### Calculated maximum gap near the Fermi level and distance to the site's neighbours for point defects in crystals that contain scandium

For 8 point defects in crystals that contain scandium, the maximum gap near the Fermi level and distance to the site's neighbours given below were calculated with PBEsol using VASP.

| crystal | crystal structure | defect | max. gap near the Fermi level (eV) | mean distance to neighbours (Å) |
|---|---|---|---|---|
| YScGa4N6 | Cm | 8.33% Zn | 2.5 | 2.001 |
| Sc2AlInN4 | P2/m | Ti-doped, cell of 32 atoms | 0.9 | 2.170 |
| ScInCu2O4 | P-3m1 | Cl-doped, cell of 32 atoms | 0.7 | 2.220 |
| ScInO3 | R3c | Sn-doped, cell of 40 atoms | 2.6 | 2.155 |
| ScAlO3 | R32 | Si-doped, cell of 40 atoms | 4.2 | 1.841 |
| ScInN2 | P4/mmm | Pb-doped, cell of 32 atoms | 0.4 | 2.433 |
| YScInN3 | Imm2 | S-doped, cell of 30 atoms | 1.2 | 2.550 |
| ScAlN2 | P3m1 | Si-doped, cell of 36 atoms | 1.1 | 2.407 |

The maximum gap near the Fermi level ranges from 0.4 eV for Pb-doped ScInN2 to 4.2 eV for Si-doped ScAlO3. A larger maximum gap near the Fermi level tends to go with a smaller distance to the site's neighbours in this table. The tendency does not hold for S-doped YScInN3 and Cl-doped ScInCu2O4. Although S-doped YScInN3 has the larger maximum gap near the Fermi level, 1.2 eV compared with 0.7 eV, its distance to the site's neighbours of 2.550 Å is larger than the 2.220 Å of Cl-doped ScInCu2O4. A mean maximum gap near the Fermi level of 1.2 eV holds for the 5 crystals that contain indium, against 2.6 eV for the rest.